We have now completed r2SCAN calculations in VASP for 7 crystals of space group R3m that contain oxygen, and the table below gives the resulting volume per atom and net spin moment per atom for each of them.

```
crystal   volume per atom (Å³)  net moment per atom (μB)
LaFeO3                    12.0                     0.000
GaInCuO4                  11.6                     0.144
TiSbO3                    13.7                     0.200
BaMnO3                    12.9                     0.200
NiBiO3                    11.6                     0.200
CoBiO3                    11.8                     0.458
MnBiO3                    12.6                     0.800
```

We see no clear relation between the net spin moment per atom and the volume per atom in this table.